**Layer spacing and band gap of sheets that contain molybdenum**

For 9 sheets that contain molybdenum we calculated the layer spacing and band gap with r2SCAN+D3(BJ)-ATM, using the unnamed plane-wave code. The results are collected in the table below.

```json
[
  {"crystal": "CdMoTeO6", "form": "2 layers", "layer spacing (Å)": 9.0522, "band gap (eV)": 3.49},
  {"crystal": "MoTeSe", "form": "3 layers", "layer spacing (Å)": 7.0270, "band gap (eV)": 1.14},
  {"crystal": "WMoSe4", "form": "2 layers", "layer spacing (Å)": 6.6013, "band gap (eV)": 1.40},
  {"crystal": "MoSeS", "form": "3 layers", "layer spacing (Å)": 6.4758, "band gap (eV)": 1.22},
  {"crystal": "NbMoSe4", "form": "2 layers", "layer spacing (Å)": 6.4165, "band gap (eV)": 0.00},
  {"crystal": "MoPBr", "form": "3 layers", "layer spacing (Å)": 6.3891, "band gap (eV)": 0.00},
  {"crystal": "NbReMoS6", "form": "2 layers", "layer spacing (Å)": 6.2514, "band gap (eV)": 0.87},
  {"crystal": "MoS2", "form": "4 layers", "layer spacing (Å)": 6.2286, "band gap (eV)": 1.03},
  {"crystal": "ReMoS4", "form": "3 layers", "layer spacing (Å)": 6.1900, "band gap (eV)": 0.00}
]
```

Of the crystals listed, CdMoTeO6 has the largest layer spacing (9.0522 Å) and ReMoS4 has the smallest layer spacing (6.1900 Å). The table shows a positive tendency between layer spacing and band gap. A larger layer spacing mostly comes with a larger band gap. When NbMoSe4 and MoS2 are compared, the tendency is reversed: NbMoSe4 has the larger layer spacing, 6.4165 Å against 6.2286 Å, yet its band gap is smaller, 0.00 eV against 1.03 eV.